Distance to the site's neighbours and change in volume per atom in gold-doped crystals

With PET-OMat-S in UPET, we calculate the distance to the site's neighbours and change in volume per atom of 7 gold-doped crystals and list them below.

```
crystal    crystal structure                                                               defect  mean distance to neighbours (Å)  change in volume (%)
GeNi2O4               spinel                                           Au-doped, cell of 28 atoms                           2.2663                  3.60
CoNiCu2                 P4mm  Au-doped, −3.6% biaxial strain in the (001) plane, cell of 36 atoms                           2.5663                  1.21
Al2Cu           antifluorite                                           Au-doped, cell of 24 atoms                           2.6055                  2.07
Cu2ZnSnS4              I-42m                                           Au-doped, cell of 40 atoms                           2.5896                  1.36
Pt                       fcc                                           Au-doped, cell of 27 atoms                           2.8213                  0.39
Ti2MnFe               P4/mmm  Au-doped, +1.5% biaxial strain in the (001) plane, cell of 32 atoms                           2.7046                  0.80
Nb2O5                   C2/c                                           Au-doped, cell of 42 atoms                           2.0255                 -0.79
```

We find the largest distance to the site's neighbours for Au-doped Pt, at 2.8213 Å, and the smallest distance to the site's neighbours for Au-doped Nb2O5, at 2.0255 Å. We see no clear link between the change in volume per atom and the distance to the site's neighbours here.